For 17 point defects in crystals that contain oxygen, VASP calculations at the PBEsol level give the distance to the site's neighbours and substitution energy shown below.

| crystal | crystal structure | defect | mean distance to neighbours (Å) | substitution energy (eV) |
|---|---|---|---|---|
| Ba2ZnTeO6 | Fm-3m | K-doped, cell of 30 atoms | 2.90 | 4.5 |
| ZrHf2SnO8 | Pmmm | Nb-doped, cell of 24 atoms | 2.04 | 3.4 |
| YNbO4 | P2/c | Pb-doped, cell of 24 atoms | 2.42 | 7.9 |
| Ba2HfTiO6 | Amm2 | Ni-doped, cell of 40 atoms | 1.87 | 8.6 |
| NbP2O7 | Pa-3 | Bi-doped, cell of 40 atoms | 2.33 | 1.6 |
| Mg3CdO4 | P4/mmm | F-doped, −1% biaxial strain in the (001) plane, cell of 32 atoms | 2.30 | 1.1 |
| Rb3CuO2 | P2_1/c | Cs-doped, cell of 24 atoms | 3.00 | 0.0 |
| HfWO4 | Cmmm | Mo-doped, cell of 24 atoms | 2.09 | -0.8 |
| Sc2SnPbO6 | R3 | Ti-doped, cell of 30 atoms | 2.00 | 1.5 |
| TiO2 | I4_1/amd | Ga-doped, cell of 30 atoms | 1.97 | 6.0 |
| LaYAl2O6 | R32 | Pb-doped, cell of 40 atoms | 2.22 | 8.9 |
| Ba2TiSnO6 | Fm-3m | Sb-doped, cell of 40 atoms | 2.04 | 6.2 |
| AlCuSi2O6 | C2/c | Hg-doped, cell of 40 atoms | 2.30 | 7.4 |
| SnO2 | Pa-3 | Cr-doped, cell of 24 atoms | 1.96 | 0.5 |
| SnSiO4 | Cmmm | In-doped, cell of 24 atoms | 2.13 | 2.0 |
| BaSnO3 | cubic perovskite | Tl-doped, cell of 40 atoms | 2.92 | 6.3 |
| NaNO2 | Imm2 | S-doped, cell of 32 atoms | 1.52 | -1.5 |

In this table, substitution energy and distance to the site's neighbours show no clear relation. The 3 entries that contain titanium average 6.9 eV in substitution energy, against 3.1 eV for all other entries. For Sb-doped Ba2TiSnO6 and Tl-doped BaSnO3, substitution energy is nearly equal (6.2 eV against 6.3 eV), while distance to the site's neighbours differs clearly (2.04 Å against 2.92 Å). Of all entries, Pb-doped LaYAl2O6 has the highest substitution energy (8.9 eV) and S-doped NaNO2 the lowest (-1.5 eV). All defects are neutral, with energies referring to atoms exchanged with the pure elements.